## Crystals that contain nitrogen: elastic constant C13 and Grüneisen parameter

Calculated elastic constant C13 and Grüneisen parameter of 12 crystals that contain nitrogen. Method PBEsol, program VASP. Mean atomic mass: from the formula, not from the calculations.

```
crystal            mean atomic mass (u)  C13 (GPa)  Grüneisen parameter at 300 K
GaAl3N4 (I-42m)                      26     155.48                         0.759
Ga2PN (R3m)                          46      60.02                         0.956
SrCa2SbN (P4/mmm)                    61      19.73                         1.405
Sr2NCl (R-3m)                        56      29.83                         1.515
Ta2VN3 (P-6m2)                       76     152.65                         1.556
TiSiN2 (R-3m)                        26     101.37                         1.610
Zr2CN (R-3m)                         52     144.31                         1.673
Zr2HfCN2 (I4/mmm)                    67     110.64                         1.681
ZrHf3N4 (P4/mmm)                     85     119.85                         1.820
HfN (rock salt)                      96     109.64                         1.832
Ti2VCN2 (I4/mmm)                     31     123.99                         1.887
GaIn2N3 (P-3m1)                      57      96.77                         2.680
```

No clear link between Grüneisen parameter and elastic constant C13 appears here.